**A comparison of minimum direct gaps among crystals of space group R3m**

Using HSE03 calculations run in VASP, the minimum direct gaps were determined for 12 crystals of space group R3m. The results are shown below. All structures entering these calculations had previously been relaxed with r2SCAN. The mean atomic mass listed in the table is obtained from the formula, not from the calculations.

| crystal | mean atomic mass (u) | minimum direct gap (eV) |
|---|---|---|
| Mg2SeS | 40 | 3.57 |
| MgZnO2 | 30 | 2.94 |
| Be4CdSe2S3 | 40 | 2.93 |
| Al5As4P | 47 | 2.69 |
| Al7As6P | 48 | 2.65 |
| MgCdTe2 | 98 | 1.92 |
| CdPbTe2 | 144 | 1.83 |
| Ga5As4P | 68 | 1.39 |
| CdHgSeS | 106 | 0.56 |
| In5As4P | 90 | 0.37 |
| AlGaIn2Sb4 | 102 | 0.25 |
| Ga5Sb2P3 | 69 | 0.21 |

Of the crystals listed, Mg2SeS has the largest minimum direct gap (3.57 eV), while the smallest minimum direct gap belongs to Ga5Sb2P3 (0.21 eV). On the whole, the mean atomic mass runs against the minimum direct gap, with crystals of larger minimum direct gap mostly showing a lower mean atomic mass. Comparing CdPbTe2 with Ga5Sb2P3 shows a departure from the tendency: CdPbTe2 has the larger minimum direct gap (1.83 eV versus 0.21 eV) but the higher mean atomic mass (144 u versus 69 u).